For 13 sheets that contain sulfur, the work function and density of states near the Fermi level were calculated with LDA in GPAW 26.7.0. The values are given below. Prior to these calculations, all structures had been relaxed with PBE+D3(BJ).

| crystal | form | work function (eV) | DOS within 0.2 eV of the Fermi level (states/eV per atom) |
|---|---|---|---|
| NbMoS4 | single layer | 6.30 | 0.49 |
| ZrSnSe2S2 | 3 layers | 6.29 | 0.21 |
| TiSeS | 4 layers | 6.22 | 0.26 |
| TaS2 | parallel, S over S | 6.20 | 0.76 |
| TiS2 | 4 layers | 6.11 | 0.19 |
| TaSnS4 | 2 layers | 5.87 | 0.40 |
| Ta2PdS6 | 2 layers | 5.85 | 0.16 |
| VS2 | 5 layers | 5.78 | 0.68 |
| GeSeS | 2 layers | 5.73 | 0.15 |
| Ta2SiS2 | parallel, S over S | 5.36 | 0.36 |
| Cr2SeS2 | parallel, S over S | 5.22 | 0.77 |
| TiTaTe2S2 | 2 layers | 4.92 | 0.59 |
| ReMoSe2S2 | single layer | 4.62 | 0.49 |

No clear relation between the density of states near the Fermi level and the work function is seen in this table. Of all entries, the work function is largest for NbMoS4, at 6.30 eV, and smallest for ReMoSe2S2, at 4.62 eV.